# Minimum direct gap and formation energy of crystals that contain nitrogen

We calculate the minimum direct gap and formation energy of 16 crystals that contain nitrogen with r2SCAN+D3(BJ), using VASP 6.6.1, and collect the results in the table below.

| crystal | structure | minimum direct gap (eV) | formation energy (eV/atom) |
|---|---|---|---|
| H7C14N2Cl | P-1 | 0.162 | 0.0206 |
| B6AsN5 | P-6m2 | 0.464 | -0.2313 |
| Ga4PN3 | P-6m2 | 0.521 | 0.2336 |
| ZnSnN2 | Pna2_1 | 0.572 | -0.1664 |
| B2AsN | Amm2 | 0.910 | 0.0568 |
| Ti4BrN4Cl3 | Fmm2 | 0.918 | -1.8351 |
| MgSiN2 | P-6m2 | 1.309 | 0.3464 |
| PdH12C12N2Cl4 | P-1 | 1.378 | -0.2433 |
| ZnH10C10I4N2 | P2_1/c | 1.383 | -0.2424 |
| ZnH10C10N2Cl4 | P2_1/c | 2.446 | -0.3531 |
| AlGa2BN4 | Pmm2 | 2.761 | -0.4420 |
| AlGaBN3 | Cm | 2.796 | -0.7319 |
| AlB7N8 | P-6m2 | 3.319 | -1.0050 |
| MgGeN2 | Pna2_1 | 3.348 | -0.8213 |
| AgCNO | P2_1/m | 3.457 | -0.3076 |
| AlB7N8 | Fmm2 | 4.333 | -1.2061 |

In most cases, a higher formation energy goes together with a smaller minimum direct gap. One departure is seen for AgCNO, whose formation energy of -0.3076 eV/atom is higher than the -1.8351 eV/atom of Ti4BrN4Cl3, while its minimum direct gap of 3.457 eV is larger than the 0.918 eV of Ti4BrN4Cl3. The 4 crystals that contain aluminium have a mean formation energy of -0.8462 eV/atom, the others one of -0.2953 eV/atom.